### Electronic permittivity, mean nearest-neighbour distance, minimum optical phonon frequency and maximum zone-centre phonon frequency without LO shift in a set of crystals of space group R-3

The table below lists the electronic permittivity, mean nearest-neighbour distance, minimum optical phonon frequency and maximum zone-centre phonon frequency without LO shift of 12 crystals of space group R-3, and every value in it was calculated with PBEsol in VASP 6.6.1.

```
crystal	electronic relative permittivity	mean nearest-neighbour distance (Å)	min. optical phonon at Γ (cm⁻¹)	max. phonon at Γ, no LO shift (cm⁻¹)
KAlC2O6	2.6	1.493	125.30	1440.85
RbAlC2O6	2.6	1.507	88.63	1439.38
CsAlC2O6	2.7	1.524	71.60	1437.46
LiBrF6	2.3	1.919	-115.53	566.69
CsAsF6	2.1	1.932	47.33	659.78
La2MgSiO6	4.7	1.954	38.28	758.74
ScGaO3	4.6	1.969	173.03	652.87
Li2NbBiO6	6.6	1.972	127.27	752.11
LaZn2SbO6	4.1	2.035	96.94	659.72
Sc2O3	4.6	2.055	191.90	647.11
CaSnO3	3.9	2.108	151.83	600.95
MgHfSe3	9.8	2.637	61.47	239.78
```

Reading down the column, we find that the electronic permittivity is highest for MgHfSe3, at 9.8, and lowest for CsAsF6, at 2.1. As a rule of thumb for this table, a larger mean nearest-neighbour distance mostly comes with a higher electronic permittivity, even if not every pair of crystals follows it.

The comparison of CaSnO3 with La2MgSiO6 goes against the trend. Although CaSnO3 has the larger mean nearest-neighbour distance of the two, 2.108 Å rather than 1.954 Å, its electronic permittivity is lower: 3.9 against 4.7. Another case worth looking at is CsAsF6, whose mean nearest-neighbour distance of 1.932 Å is larger than the 1.493 Å of KAlC2O6, while its electronic permittivity of 2.1 is nevertheless lower than the 2.6 we find for KAlC2O6. Among the crystals listed, 3 contain carbon. Their electronic permittivity averages 2.6, compared with 4.7 for the others. Here is a point that often confuses beginners. When a table of phonon frequencies shows a negative number, it is reporting an imaginary frequency, and an imaginary frequency means that the structure is not stable in the form shown.